### The shear modulus, density and mean nearest-neighbour distance of crystals of space group P31m

Calculations with PET-OMat-S in UPET gave the shear modulus, density and mean nearest-neighbour distance of 13 crystals of space group P31m, which are collected in the table below.

| crystal | shear modulus (GPa) | density (g/cm³) | mean nearest-neighbour distance (Å) |
|---|---|---|---|
| FeCo3Ni3Pd5 | 66.20 | 10.0 | 2.58 |
| Nb5Mn5Si6 | 82.77 | 6.5 | 2.49 |
| Al2GaIn9N12 | 61.43 | 6.2 | 2.08 |
| Hf2TaSi9C12 | 90.41 | 5.5 | 1.94 |
| Ga6As3PN2 | 46.66 | 5.2 | 2.18 |
| SiGe6Sn5 | 33.08 | 5.1 | 2.58 |
| GaIn5As3P3 | 29.15 | 4.9 | 2.55 |
| Zn3Si2GeC3S3 | 73.23 | 4.3 | 2.06 |
| Y3Ti5CdSi6 | 32.23 | 4.1 | 2.63 |
| Si5SnC6 | 158.91 | 4.0 | 1.92 |
| GaB5P6 | 120.71 | 3.3 | 2.01 |
| Ca6As3Br2Cl | 7.34 | 2.9 | 2.89 |
| Al6P5N | 50.17 | 2.5 | 2.19 |

Of the crystals in the table, Si5SnC6 had the highest shear modulus, at 158.91 GPa, and Ca6As3Br2Cl the lowest, at 7.34 GPa. Crystals with a higher shear modulus tended to have a smaller mean nearest-neighbour distance. One exception was FeCo3Ni3Pd5, whose shear modulus of 66.20 GPa was higher than the 46.66 GPa of Ga6As3PN2, while its mean nearest-neighbour distance, 2.58 Å, was larger than that of Ga6As3PN2, 2.18 Å. Splitting the table gave a mean shear modulus of 107.52 GPa for the 3 crystals that contain carbon and of 52.97 GPa for the others.